## Distance to the site's neighbours and change in volume per atom of point defects in crystals that contain silicon

What follows are the calculated distance to the site's neighbours and change in volume per atom of 7 point defects in crystals that contain silicon. The method was LDA, and the program was ABINIT 10.8.3.

| crystal | crystal structure | defect | mean distance to neighbours (Å) | change in volume (%) |
|---|---|---|---|---|
| SiGe | zinc blende | 25% Au | 2.449 | 2.935 |
| SiC2 | P3m1 | 25% Ga | 2.091 | 21.857 |
| SiC | P6_3mc | 25% As | 2.320 | 17.992 |
| SiSn | P-6m2 | 25% Pb | 2.676 | 2.207 |
| Si3C | P-4m2 | 16.7% P, +1.2% biaxial strain in the (001) plane | 2.249 | -2.655 |
| Si | Ia-3 | 6.25% Bi | 2.707 | 4.928 |
| SiPbC2 | P3m1 | 25% Ga | 2.022 | -5.406 |

The distance to the site's neighbours and the change in volume per atom do not follow each other in any obvious way. The distance to the site's neighbours is largest for Si with 6.25% Bi (2.707 Å) and smallest for SiPbC2 with 25% Ga (2.022 Å).